**Overview of the calculated elastic constant C11 and volume per atom of crystals of space group Pm-3m**

Calculations with PET-OMAD-S in UPET were carried out for 16 crystals of space group Pm-3m. The resulting elastic constant C11 and volume per atom are summarized in the table.

| crystal | C11 (GPa) | volume per atom (Å³) |
|---|---|---|
| Sn | 120.5 | 27.82 |
| Ca3GeN | 120.4 | 21.47 |
| La3InN | 124.5 | 26.47 |
| ScRh3B | 380.7 | 13.46 |
| Ge | 156.5 | 18.86 |
| Zn3GaN | 109.3 | 14.02 |
| Lu3ZrTe4 | 146.1 | 26.35 |
| Sc3InB | 156.9 | 19.92 |
| In | 90.7 | 27.40 |
| Se | 107.0 | 21.60 |
| MgNi3B | 331.6 | 11.15 |
| Sc3GaO | 201.8 | 15.89 |
| TiNb3N4 | 629.6 | 10.27 |
| GaCu3N | 185.1 | 12.03 |
| HfNb3N4 | 645.8 | 10.69 |
| Ta3InC | 329.1 | 15.81 |

In most cases, the elastic constant C11 is lower where the volume per atom is larger. An exception to this tendency is provided by Lu3ZrTe4 and Zn3GaN: Lu3ZrTe4 has the larger volume per atom of the two (26.35 Å³ against 14.02 Å³), yet its elastic constant C11 (146.1 GPa) is higher than that of Zn3GaN (109.3 GPa). Values of the volume per atom range from 10.27 Å³ for TiNb3N4 to 27.82 Å³ for Sn.